This table gives calculated values of the elastic constant C13 and elastic constant C33 for 10 crystals of three elements. The calculations used revPBE+D3(BJ) as implemented in CP2K 2026.2.

```
crystal   structure  C13 (GPa)  C33 (GPa)
InAlSb2       P-4m2      39.03         71
Zn2SeS        P-4m2      61.20         96
Cd5TeSe4      I-4m2      43.83         55
Cd2SeS        P-4m2      49.29         63
AgIO4         I-42m      24.24         42
ZnSnP2        I-42d      56.85        111
ZnGeP2        I-42d      63.98        131
AlInO3          R32     111.67        286
SiPbAs2         R3m       2.63         52
AlBSb2        P-4m2      50.19        138
```

Crystals with a higher elastic constant C13 tend to have a higher elastic constant C33 as well. The trend does not hold everywhere. Compared with AlBSb2, Zn2SeS has a higher elastic constant C13 (61.20 GPa against 50.19 GPa), but its elastic constant C33 is lower (96 GPa against 138 GPa). Among these crystals, the elastic constant C13 is highest for AlInO3 and lowest for SiPbAs2, at 111.67 GPa and 2.63 GPa respectively.